Calculated distance to the site's neighbours, substitution energy and maximum gap near the Fermi level of boron-doped crystals

The following table contains calculated distance to the site's neighbours, substitution energy and maximum gap near the Fermi level for 8 boron-doped crystals. The calculations used r2SCAN as implemented in GPAW 26.7.0.

| crystal | crystal structure | defect | mean distance to neighbours (Å) | substitution energy (eV) | max. gap near the Fermi level (eV) |
|---|---|---|---|---|---|
| HfSiC2 | R3m | B-doped, cell of 28 atoms | 1.8359 | 3.67 | 1.2 |
| SiGe5 | P3m1 | B-doped, cell of 36 atoms | 2.1510 | 0.96 | 0.3 |
| C | diamond | B-doped, cell of 32 atoms | 1.5876 | 1.14 | 4.2 |
| Si5Ge6Sn | Pm | B-doped, cell of 24 atoms | 2.1648 | 1.04 | 0.3 |
| Ge2SiN4 | R3m | B-doped, cell of 28 atoms | 1.7312 | 3.98 | 2.6 |
| GaAs | zinc blende | B-doped, cell of 32 atoms | 2.1572 | 1.58 | 1.0 |
| SiC | zinc blende | B-doped, cell of 32 atoms | 1.7546 | 2.57 | 1.7 |
| SiGe2 | Pm | B-doped, cell of 24 atoms | 2.1170 | 0.85 | 0.6 |

Where the maximum gap near the Fermi level is larger, the distance to the site's neighbours is mostly smaller. Contrary to this tendency, the distance to the site's neighbours of B-doped GaAs (2.1572 Å) is larger than that of B-doped SiGe5 (2.1510 Å), even though the maximum gap near the Fermi level of B-doped GaAs (1.0 eV) is larger than that of B-doped SiGe5 (0.3 eV). The 3 crystals in the table that contain carbon differ in mean distance to the site's neighbours from the others: 1.7260 Å compared with 2.0642 Å. The distance to the site's neighbours ranges from 1.5876 Å for B-doped C to 2.1648 Å for B-doped Si5Ge6Sn.

Defect energies are stated for neutral defects, with the pure elements as the reservoir for atoms added or removed.